We calculated the band gaps of 9 crystals of space group I4/mmm that contain chlorine with HSE06@PBE, using GPAW, and the results are collected in the following table. The crystal structures had previously been relaxed with PBEsol. The mean atomic mass listed in the table follows from the composition and requires no calculation.

| crystal | mean atomic mass (u) | band gap (eV) |
|---|---|---|
| Li3Cl2F | 18.5 | 7.5 |
| RbK2Cl3 | 45.0 | 6.4 |
| Cd3Cl4F2 | 57.4 | 4.0 |
| Rb2SnBr2Cl4 | 65.7 | 3.1 |
| Ag3Cl2F | 68.9 | 2.0 |
| Cs2NaLaBr2Cl4 | 72.9 | 6.2 |
| Cs2AlInBr4Cl2 | 79.8 | 2.7 |
| Cs2NaLaBr4Cl2 | 81.8 | 5.8 |
| Cs2SnI4Cl2 | 107.0 | 1.2 |

The largest band gap in the table is that of Li3Cl2F, at 7.5 eV, whereas Cs2SnI4Cl2, at 1.2 eV, has the smallest. For most of the crystals, a larger band gap goes together with a lower mean atomic mass. One departure from the trend involves Cs2NaLaBr4Cl2 and Ag3Cl2F: Cs2NaLaBr4Cl2 has the larger band gap of the two (5.8 eV versus 2.0 eV) but the higher mean atomic mass (81.8 u versus 68.9 u).